We start with 14 crystals of space group P4/mmm. Their density and lattice parameter a were calculated with HSE12s in the unnamed plane-wave code, and the table shows the results.

| crystal | density (g/cm³) | a (Å) |
|---|---|---|
| Al3NiAg2 | 6.604 | 2.901 |
| Ti3In | 5.957 | 3.205 |
| Al3NiCu2 | 5.823 | 2.939 |
| In2SeS | 5.984 | 4.055 |
| Al3NiRu2 | 7.471 | 2.972 |
| InMo3 | 9.938 | 3.311 |
| BaYFe2O5 | 6.095 | 3.916 |
| Ti2Pb2O5 | 7.894 | 3.834 |
| Pt2B | 17.420 | 3.780 |
| Al4GaIr5 | 14.234 | 2.983 |
| Nb3In | 8.746 | 3.419 |
| Ta3In | 14.606 | 3.428 |
| Sr2Ti2O5 | 5.068 | 3.880 |
| SrYFe2O5 | 5.547 | 3.879 |

We looked for a connection between lattice parameter a and density in these data but found none that is clear. The lattice parameter a ranges from 2.901 Å for Al3NiAg2 up to 4.055 Å for In2SeS. Averaged over the 4 crystals that contain aluminium, the lattice parameter a is 2.949 Å. For the remaining crystals the average is 3.671 Å. In lattice parameter a, Al3NiRu2 and Al4GaIr5 hardly differ (2.972 Å and 2.983 Å). In density, on the other hand, they are clearly different (7.471 g/cm³ and 14.234 g/cm³).